Films that contain strontium: surface energy and mean nearest-neighbour distance

The table lists the surface energy and mean nearest-neighbour distance of 6 films that contain strontium, as calculated with PET-MAD-S 1.6 in UPET 0.3.1.

```
crystal	crystal structure	film	surface energy (J/m²)	mean nearest-neighbour distance (Å)
SrZrO3(100)	Pnma	11.6 Å	1.4	2.1149
SrC2(110)	I4/mmm	14.6 Å	0.4	1.7613
SrCdF4(11-20)	R-3m	4.0 Å	0.5	2.2668
Sr2N(11-20)	R-3m	7.7 Å	0.6	2.3636
SrLa(11-20)	WC type	3.9 Å	0.6	3.6770
SrCaTi2O6(100)	I-42m	10.8 Å	1.1	1.9775
```

Within this set of crystals, the mean nearest-neighbour distance shows no evident dependence on the surface energy.